Listed are 18 crystals of space group P4/mmm with their maximum zone-centre phonon frequency without LO shift and transverse speed of sound, as calculated in UPET with PET-OMat-S.

| crystal | max. phonon at Γ, no LO shift (cm⁻¹) | transverse speed of sound (km/s) |
|---|---|---|
| K2WSnO6 | 782 | 4.0 |
| ScAl2GaN4 | 747 | 5.7 |
| HfCrC2 | 705 | 3.8 |
| Cr2Cu2C | 625 | 3.5 |
| Ta3NbC4 | 600 | 3.7 |
| TiNb2N3 | 569 | 3.8 |
| CaFe2PbO6 | 543 | 3.4 |
| Li2InPTe | 432 | 1.9 |
| Al4GaIr5 | 404 | 2.5 |
| NbRu3Si2 | 393 | 3.1 |
| CoIrSi4 | 375 | 2.7 |
| FeRuSi4 | 361 | 4.2 |
| Al3PtRu2 | 352 | 3.1 |
| Cr2CoPd | 281 | 3.5 |
| ZnAl3Pt12 | 251 | 2.0 |
| InPt5Pb | 171 | 1.7 |
| InPd2Sn | 147 | 1.3 |
| Cs2HgPbBr6 | 135 | 1.3 |

The highest maximum zone-centre phonon frequency without LO shift was found for K2WSnO6, at 782 cm⁻¹. The lowest maximum zone-centre phonon frequency without LO shift was that of Cs2HgPbBr6, at 135 cm⁻¹. Where the transverse speed of sound was higher, the maximum zone-centre phonon frequency without LO shift was mostly higher too. The comparison of Cr2CoPd with Li2InPTe ran the other way. With 3.5 km/s against 1.9 km/s, Cr2CoPd had the higher transverse speed of sound, yet its maximum zone-centre phonon frequency without LO shift of 281 cm⁻¹ was lower than the 432 cm⁻¹ of Li2InPTe. Averaged over the 3 crystals that contain carbon, the maximum zone-centre phonon frequency without LO shift was 643 cm⁻¹. For the rest it was 396 cm⁻¹.